Computed band gap, formation energy and volume per atom, crystals of space group Cm that contain nitrogen

Below are band gap, formation energy and volume per atom of 15 crystals of space group Cm that contain nitrogen. All values come from r2SCAN calculations run in the unnamed code.

| crystal | band gap (eV) | formation energy (eV/atom) | volume per atom (Å³) |
|---|---|---|---|
| Ga3BSb3N | 0.0 | 0.1226 | 21.900 |
| In8PN7 | 0.0 | −0.0538 | 16.666 |
| In4As2PN | 0.0 | −0.2021 | 24.054 |
| Ga2AsN | 0.8 | −0.3488 | 16.207 |
| AlGa3AsPN2 | 0.3 | −0.4743 | 15.614 |
| AlGa3P2N2 | 0.7 | −0.4946 | 15.300 |
| Ta3Nb4VC6N2 | 0.0 | −0.5220 | 11.107 |
| YInB2N4 | 1.1 | −0.5667 | 12.417 |
| ZrSiGeN4 | 0.6 | −0.7176 | 11.058 |
| HfMo2N3 | 0.0 | −0.8665 | 10.630 |
| Ta5NbN3 | 0.0 | −1.0377 | 13.310 |
| Ta3Nb4VC2N6 | 0.0 | −1.0727 | 10.714 |
| TiTaN2 | 0.0 | −1.1661 | 12.563 |
| Al4GaInN6 | 2.8 | −1.1702 | 11.343 |
| Zr2HfN3 | 0.0 | −1.8910 | 11.909 |

The formation energy and the volume per atom tend to rise together, with some exceptions. The comparison between HfMo2N3 and Zr2HfN3 breaks the pattern. The formation energy is −0.8665 eV/atom for HfMo2N3 and −1.8910 eV/atom for Zr2HfN3, but the volume per atom of HfMo2N3, 10.630 Å³, is smaller than the 11.909 Å³ found for Zr2HfN3. The 3 crystals that contain arsenic have a mean volume per atom of 18.625 Å³. The others average 13.243 Å³.